### Debye temperature, minimum optical phonon frequency and density across crystals of three elements

Here are 12 crystals of three elements, each with its Debye temperature, minimum optical phonon frequency and density as calculated with GFN1-xTB in tblite 0.8.0.

| crystal | elastic Debye temperature (K) | min. optical phonon at Γ (cm⁻¹) | density (g/cm³) |
|---|---|---|---|
| Al2AsP (I-42d) | 395 | 82.3 | 3.095 |
| TaSi5Ge6 (C2) | 267 | 50.4 | 4.557 |
| Al6As5P (Cm) | 339 | 45.8 | 3.639 |
| Ti3CN2 (C2/m) | 732 | 117.8 | 5.392 |
| B2PN (Pmn2_1) | 1228 | 208.8 | 3.137 |
| GeSiC2 (P3m1) | 759 | 181.2 | 4.388 |
| In5As2P3 (Imm2) | 226 | 22.4 | 5.001 |
| B4P3N (P-43m) | 1096 | 302.5 | 3.015 |
| Si5GeSn2 (Pm) | 317 | 26.2 | 3.821 |
| Ga2InAs3 (P3m1) | 239 | 26.4 | 5.401 |
| B3PN2 (I-4m2) | 1395 | 328.4 | 3.245 |
| Ag3BrCl2 (Immm) | 136 | 29.4 | 5.745 |

As a rule, a higher Debye temperature comes with a lower density here, with some exceptions. The tendency does not hold for Ti3CN2 and Si5GeSn2. With 732 K, Ti3CN2 has a higher Debye temperature than Si5GeSn2 (317 K), while its density, 5.392 g/cm³, is higher than that of Si5GeSn2 (3.821 g/cm³). In the table, 3 crystals contain boron. Their mean density is 3.132 g/cm³, compared with 4.560 g/cm³ for the rest.